This table gives 12 crystals that contain lithium with their band gap, longitudinal speed of sound and Debye temperature, calculated in GPAW 26.7.0 with r2SCAN.

```
crystal                band gap (eV)  longitudinal speed of sound (km/s)  elastic Debye temperature (K)
Li2S (Pnma)                      4.5                                 6.5                            505
Li6MnCl8 (Fm-3m)                 3.5                                 5.0                            372
LiGa2Ni (Heusler)                0.0                                 5.2                            409
LiZn (Fd-3m)                     0.0                                 4.5                            362
LiLaCdSb2 (Pmmm)                 0.0                                 3.6                            219
LiMgPd2 (Heusler)                0.0                                 4.5                            321
LiSc2Rh (Heusler)                0.0                                 5.2                            315
LiMgSn (half-Heusler)            0.0                                 3.9                            236
LiPd2Si (Heusler)                0.0                                 5.2                            342
LiLaCdP2 (Pmmm)                  0.0                                 4.6                            322
LiGa (Fd-3m)                     0.0                                 4.8                            390
LiMgPtSn (F-43m)                 0.0                                 4.3                            300
```

- Crystals with a higher Debye temperature mostly have a higher longitudinal speed of sound, with some exceptions.
- LiZn and LiSc2Rh go against this: LiZn has the higher Debye temperature (362 K against 315 K) but the lower longitudinal speed of sound (4.5 km/s against 5.2 km/s).
- For the 3 crystals that contain magnesium, mean Debye temperature is 286 K. For all others it is 360 K.

Calculations like these say nothing on whether all the crystals can be made. Some of them exist only on paper.